Here we look at 12 point defects in crystals that contain platinum. For each one, the table gives the density of states near the Fermi level and change in volume per atom, calculated with PBEsol using SIESTA.

```
crystal,crystal structure,defect,DOS within 0.4 eV of the Fermi level (states/eV per atom),change in volume (%)
PtBiTe,P2_13,25% W,0.64,-1.928
In2Pt,antifluorite,"Sn-doped, cell of 24 atoms",0.38,3.117
Pt2Si,I4/mmm,"Sn-doped, cell of 24 atoms",0.37,2.645
Al3Cu3AgPt5,P2/m,20% Au,0.28,1.700
ZnPt,P4/mmm,6.25% Pd,0.22,-0.230
PtBi2,P31m,16.7% Pb,0.44,-0.646
CaPt2,cubic Laves,25% Au,0.50,3.203
Ga3Pt2,P-3m1,11.1% Cd,0.26,1.855
In3Pt2Sn,R3m,16.7% Ag,0.36,-1.825
PtSi,Pnma,25% Al,0.21,0.608
Pt,fcc,3.7% Ni,1.55,-0.933
Ni3Pt,Cmmm,16.7% Cu,1.41,0.823
```

If you compare the density of states near the Fermi level with the change in volume per atom, no clear pattern shows up in this table.